Crystals of space group P4_2/mnm: calculated lattice parameter a and isotopically pure lattice thermal conductivity at 300 K

This table holds calculated values, not measured ones: the lattice parameter a and isotopically pure lattice thermal conductivity at 300 K of 9 crystals of space group P4_2/mnm, obtained with r2SCAN in the unnamed plane-wave code. The mean atomic mass is given by the formula and does not depend on the calculations.

```
crystal  a (Å)  lattice thermal conductivity at 300 K, single isotopes (W/(m K))  mean atomic mass (u)
Ga3Os    6.483                                                                 7                 99.85
Ga3Ru    6.460                                                                 6                 77.56
MgTe     7.794                                                                 6                 75.95
Ga3Fe    6.185                                                                 6                 66.25
MgSe     7.165                                                                11                 51.64
GaN      5.468                                                               160                 41.87
AlP      6.642                                                                53                 28.98
MgS      6.821                                                                21                 28.18
MgO      5.498                                                                86                 20.15
```

Crystals with a higher isotopically pure lattice thermal conductivity at 300 K mostly have a lower mean atomic mass. The tendency does not hold for Ga3Os and MgTe. The isotopically pure lattice thermal conductivity at 300 K of Ga3Os is 7 W/(m K) and that of MgTe is 6 W/(m K), but the mean atomic mass of Ga3Os, 99.85 u, is higher than the 75.95 u of MgTe.